Results for point defects in crystals that contain copper: distance to the site's neighbours, change in volume per atom and density of states near the Fermi level

Using VASP and LDA, we obtained the distance to the site's neighbours, change in volume per atom and density of states near the Fermi level of 9 point defects in crystals that contain copper, listed in the table that follows.

```
crystal	crystal structure	defect	mean distance to neighbours (Å)	change in volume (%)	DOS within 0.4 eV of the Fermi level (states/eV per atom)
CuAu2Sn3	Cmc2_1	8.33% As	2.724	-1.02	0.37
Cu7Pd	Pmmm	3.57% Cd	2.631	1.98	0.29
AlCu6Ir	R-3m	Sn-doped, cell of 32 atoms	2.560	1.81	0.49
Al2Cu	I4/mcm	Li-doped, cell of 24 atoms	2.528	0.53	0.34
InCoCuAu	F-43m	12.5% Al	2.510	-0.65	0.71
YCu4Pt	F-43m	Zn-doped, cell of 24 atoms	2.452	0.54	0.48
CuS	Cmcm	16.7% P	2.198	0.14	0.41
ZnCuO2	P-4m2	25% Ga, +1% biaxial strain in the (001) plane	1.858	0.72	0.52
CuO	wurtzite	5.56% Ga	1.851	0.76	0.95
```

- Looking at the distance to the site's neighbours, the largest value belongs to CuAu2Sn3 with 8.33% As (2.724 Å) and the smallest to CuO with 5.56% Ga (1.851 Å).
- Crystals with a higher density of states near the Fermi level tend to have a smaller distance to the site's neighbours, though not necessarily without exceptions.
- One departure concerns Sn-doped AlCu6Ir and CuS with 16.7% P. With 0.49 states/eV per atom, Sn-doped AlCu6Ir has a higher density of states near the Fermi level than CuS with 16.7% P with 0.41 states/eV per atom, but its distance to the site's neighbours is larger: 2.560 Å compared with 2.198 Å.